For 10 crystals that contain niobium, the volume per atom and density given here were calculated with SOGGA, using VASP 6.6.1. The mean atomic mass is taken from the formula of each crystal, not from the calculations.

| crystal | structure | mean atomic mass (u) | volume per atom (Å³) | density (g/cm³) |
|---|---|---|---|---|
| TaNb3 | Fm-3m | 114.9 | 17.420 | 10.95 |
| Nb5Co4W | P4/mmm | 88.4 | 14.207 | 10.33 |
| Nb3Ni | Pm-3n | 84.4 | 15.790 | 8.87 |
| Nb2VNi | Ama2 | 73.9 | 14.627 | 8.39 |
| Nb6AlSnC2 | Fm-3m | 72.7 | 15.653 | 7.71 |
| NbV5Ni2 | P-4m2 | 58.1 | 12.822 | 7.53 |
| Nb2CN | Imm2 | 53.0 | 10.858 | 8.10 |
| NbC | WC type | 52.5 | 11.247 | 7.74 |
| ZrNb3C4 | Cmmm | 52.2 | 11.300 | 7.68 |
| LiNbO2 | P6_3/mmc | 33.0 | 9.326 | 5.87 |

The volume per atom is largest for TaNb3 and smallest for LiNbO2, with values of 17.420 Å³ and 9.326 Å³. In general, the mean atomic mass tends to be higher where the volume per atom is larger, though not in every case. Not every pair follows the pattern. For Nb6AlSnC2 and Nb5Co4W, the volumes per atom are 15.653 Å³ and 14.207 Å³, so Nb6AlSnC2 has the larger volume per atom, yet the mean atomic masses are 72.7 u and 88.4 u, and the mean atomic mass of Nb6AlSnC2 is the lower one. The tendency is broken again by ZrNb3C4 and Nb2CN. With 11.300 Å³, the volume per atom of ZrNb3C4 is larger than the 10.858 Å³ of Nb2CN, whereas its mean atomic mass is lower, at 52.2 u compared with 53.0 u.